Each row of the table is one of 19 films that contain aluminium. The columns give the mean nearest-neighbour distance, electron affinity and minimum direct gap. All entries were obtained with PBE in VASP.

```
crystal,crystal structure,film,mean nearest-neighbour distance (Å),electron affinity (eV),minimum direct gap (eV)
Al2GaP3(010),Cc,17.5 Å,2.37,4.431,1.6
Al2InSb2As(010),Cm,6.6 Å,2.58,4.664,0.6
AlAs(110),zinc blende,8.0 Å,2.46,4.202,1.7
AlGaInAs3(010),Imm2,4.2 Å,2.47,3.875,1.3
NaAlAsI(110),Fmmm,14.7 Å,2.69,3.668,0.7
Al2GaAsN2(100),P2_1,15.5 Å,2.00,3.821,1.8
Al6As5P(10-10),P31m,18.1 Å,2.43,3.837,1.7
Al4GaAsP4(010),Cm,3.9 Å,2.32,3.732,2.2
AlGa2InAs4(11-20),R3m,6.2 Å,2.50,4.671,0.7
Al4GaSb4As(010),Cm,4.3 Å,2.56,3.699,1.5
Al2InP3(010),Imm2,12.0 Å,2.39,4.407,1.7
Sc4AlN5(110),I4/mmm,8.9 Å,2.12,3.133,0.4
AlGaInSb3(11-20),P3m1,4.5 Å,2.68,3.775,1.3
Al3PN2(100),Imm2,8.4 Å,1.94,3.707,1.8
Al2AsP(010),Cm,11.9 Å,2.39,4.369,1.5
Al4C3(11-20),R-3m,6.7 Å,1.96,3.289,1.7
Al2O3(100),–,"12 Å, Al at the surface",1.80,2.643,4.4
AlAuC2N4(010),C2/m,7.9 Å,1.42,3.344,2.3
AlGa2InO6(100),–,"12 Å, In at the surface",1.88,4.334,2.3
```

The mean nearest-neighbour distance ranges from 1.42 Å for AlAuC2N4(010) to 2.69 Å for NaAlAsI(110). Crystals with a larger mean nearest-neighbour distance mostly have a smaller minimum direct gap. Compare Al4GaSb4As(010) with Sc4AlN5(110). Al4GaSb4As(010) has the larger mean nearest-neighbour distance of the two, 2.56 Å against 2.12 Å. Its minimum direct gap is still larger, 1.5 eV against 0.4 eV. This pair is an exception.